# Crystals that contain titanium: density, mean nearest-neighbour distance and minimum direct gap

For 9 crystals that contain titanium, the table gives the density, mean nearest-neighbour distance and minimum direct gap as calculated with AM05 in SIESTA 5.4.2. The mean atomic mass requires no calculation beyond the formula.

| crystal | structure | density (g/cm³) | mean nearest-neighbour distance (Å) | mean atomic mass (u) | minimum direct gap (eV) |
|---|---|---|---|---|---|
| TiSiO4 | I-4m2 | 3.83 | 1.803 | 23.32 | 2.366 |
| MgTi2O5 | Cmcm | 3.63 | 1.890 | 25.00 | 2.869 |
| SrTiO3 | Amm2 | 5.12 | 2.078 | 36.70 | 2.271 |
| BaSrTi2O6 | Cm | 5.59 | 2.056 | 41.67 | 2.381 |
| SrMgHfTiO6 | F-43m | 5.77 | 2.118 | 43.43 | 1.684 |
| ZrTiPb2O6 | P4/mmm | 8.10 | 2.147 | 64.95 | 1.670 |
| TiPbSeO2 | P4mm | 6.86 | 2.177 | 73.21 | 1.261 |
| TiCdCu2Te4 | I-42m | 5.74 | 2.625 | 99.72 | 0.453 |
| TiPtSn | half-Heusler | 10.25 | 2.670 | 120.55 | 1.511 |

In most cases, a crystal whose mean nearest-neighbour distance is larger also has a higher mean atomic mass. Compare SrTiO3 with BaSrTi2O6: the mean nearest-neighbour distance is 2.078 Å and 2.056 Å, so SrTiO3 has the larger mean nearest-neighbour distance. The mean atomic mass of SrTiO3 (36.70 u) is nevertheless lower than that of BaSrTi2O6 (41.67 u). The mean nearest-neighbour distance ranges from 1.803 Å for TiSiO4 to 2.670 Å for TiPtSn.